### Crystals of four elements: Debye temperature and mean nearest-neighbour distance

The Debye temperature and mean nearest-neighbour distance of 13 crystals of four elements were calculated with PET-OMat-S in UPET 0.3.1 and are tabulated below.

```
crystal      structure  elastic Debye temperature (K)  mean nearest-neighbour distance (Å)
AlB2PN2           P3m1                         725.07                               1.6565
LaLuB4C4          P4/m                         623.05                               1.7708
Li2TaNbO6          R-3                         602.53                               1.9985
VCrW2N4           P2/m                         688.42                               2.1132
Zr2HfTiN4         P2/m                         589.02                               2.2193
NbCrAlC          P-6m2                         586.90                               2.2413
Si20Ge2SnPb         P1                         462.69                               2.3931
Ti5Nb2NiSi8         Pm                         440.13                               2.4669
Al3CoNiCu         P3m1                         467.58                               2.4797
Zr2Ru3MoSi3       Amm2                         450.68                               2.5364
Zr2HfMoSi4          Pm                         464.52                               2.5684
LaYAl4Rh6       P6/mmm                         390.37                               2.6173
Ti3Nb3SnSb          R3                         278.25                               2.7074
```

Of the crystals listed, Ti3Nb3SnSb has the largest mean nearest-neighbour distance (2.7074 Å) and AlB2PN2 the smallest mean nearest-neighbour distance (1.6565 Å). The Debye temperature broadly runs against the mean nearest-neighbour distance: crystals whose mean nearest-neighbour distance is larger mostly have a lower Debye temperature. The tendency does not hold for Zr2HfMoSi4 and Ti5Nb2NiSi8: the mean nearest-neighbour distance of Zr2HfMoSi4 is larger (2.5684 Å against 2.4669 Å), while its Debye temperature is higher (464.52 K against 440.13 K). A second deviation occurs between Al3CoNiCu and Si20Ge2SnPb, where the larger mean nearest-neighbour distance belongs to Al3CoNiCu (2.4797 Å against 2.3931 Å) but the Debye temperature of Al3CoNiCu, 467.58 K, is higher than that of Si20Ge2SnPb, 462.69 K.